Values of bulk modulus, formation energy, mean nearest-neighbour distance and density were calculated for 6 crystals that contain thorium using PBEsol in the unnamed plane-wave code and are tabulated here.

```
crystal     structure  bulk modulus (GPa)  formation energy (eV/atom)  mean nearest-neighbour distance (Å)  density (g/cm³)
ThBi        NiAs type                  72                       -0.50                               3.2406             10.8
ThBi             Imma                  73                       -0.37                               3.3082             12.4
ThBi        CsCl type                  82                       -0.59                               3.3657             12.5
ThZr2O6          C2/m                 141                       -3.59                               2.0607              6.5
ThZrTiO6           Cm                 149                       -3.49                               1.9934              6.3
ThLaPt4Si4       Cmmm                 159                       -1.07                               2.5817             11.8
```

As a rule, the mean nearest-neighbour distance rises as the density rises, although individual crystals deviate. ThLaPt4Si4 is an exception to this: its density is higher than that of ThBi (NiAs type) (11.8 g/cm³ against 10.8 g/cm³), yet its mean nearest-neighbour distance is smaller (2.5817 Å against 3.2406 Å). The mean nearest-neighbour distance ranges from 1.9934 Å for ThZrTiO6 to 3.3657 Å for ThBi (CsCl type).